## Mean nearest-neighbour distances of crystals of space group Cmm2

The table lists the mean nearest-neighbour distances of 16 crystals of space group Cmm2, calculated with r2SCAN in GPAW. The mean atomic mass is fixed by the formula and does not depend on the calculations.

\begin{tabular}{lrr}
\hline
crystal & mean nearest-neighbour distance (Å) & mean atomic mass (u) \\
\hline
NbCu3Se2S2 & 2.3536 & 63.20 \\
NbW2Mo3 & 2.7273 & 124.74 \\
SiGe7 & 2.4228 & 67.06 \\
NbMo & 2.7383 & 94.43 \\
YNb5VSn6 & 2.8968 & 101.28 \\
Si2GeC & 2.0640 & 35.20 \\
Mo3Ge2PbC2 & 2.2077 & 83.04 \\
TaCu3Se2S2 & 2.3533 & 74.21 \\
YNbV5Sn6 & 2.8116 & 88.37 \\
Si5Sn2Pb & 2.4912 & 73.13 \\
Cr5W3 & 2.4849 & 101.44 \\
TiVW2O8 & 1.9214 & 49.54 \\
NbCu3S2O2 & 2.1009 & 47.46 \\
TiTa3Mo4 & 2.7097 & 121.81 \\
Zr2TiTa5Si4 & 2.6326 & 103.95 \\
IrW2MoO8 & 1.9623 & 65.32 \\
\hline
\end{tabular}

- The mean atomic mass and the mean nearest-neighbour distance broadly move together: crystals with a higher mean atomic mass generally have a larger mean nearest-neighbour distance.
- Compare Zr2TiTa5Si4 with YNbV5Sn6: the mean atomic mass is 103.95 u against 88.37 u, so higher for Zr2TiTa5Si4, while the mean nearest-neighbour distance of Zr2TiTa5Si4 is smaller, 2.6326 Å against 2.8116 Å.
- YNb5VSn6 has the largest mean nearest-neighbour distance (2.8968 Å), while TiVW2O8 has the smallest mean nearest-neighbour distance (1.9214 Å).